### Films that contain gallium: electron affinity, minimum direct gap and ionisation energy

The table below holds electron affinity, minimum direct gap and ionisation energy for 8 films that contain gallium. All values were calculated with BLYP using SIESTA. Crystal structures were relaxed with PBEsol before these calculations.

| crystal | crystal structure | film | electron affinity (eV) | minimum direct gap (eV) | ionisation energy (eV) |
|---|---|---|---|---|---|
| Ga3SbAs2(010) | Cc | 10.7 Å | 3.51 | 0.833 | 4.34 |
| GaCuO2(100) | Pna2_1 | 13.3 Å | 4.64 | 0.388 | 4.87 |
| GaInAs2(11-20) | P3m1 | 10.3 Å | 3.71 | 0.977 | 4.68 |
| NbGaO4(100) | I-4m2 | 5.7 Å | 4.36 | 1.892 | 6.23 |
| AlGaO3(0001) | R-3 | 17.7 Å | 2.57 | 3.896 | 6.46 |
| Ga2O3(0001) | R-3c | 6.7 Å | 3.81 | 3.228 | 6.95 |
| GaAlAs2(11-20) | R3m | 4.0 Å | 3.23 | 2.003 | 5.06 |
| Ga3SbAsP(11-20) | P3m1 | 6.1 Å | 4.25 | 0.457 | 4.57 |

In most rows a higher ionisation energy goes with a larger minimum direct gap. GaCuO2(100) vs Ga3SbAs2(010): the ionisation energy of GaCuO2(100) is higher (4.87 eV vs 4.34 eV), its minimum direct gap smaller (0.388 eV vs 0.833 eV). Contrary to the trend. Range of minimum direct gap: from 0.388 eV for GaCuO2(100) to 3.896 eV for AlGaO3(0001).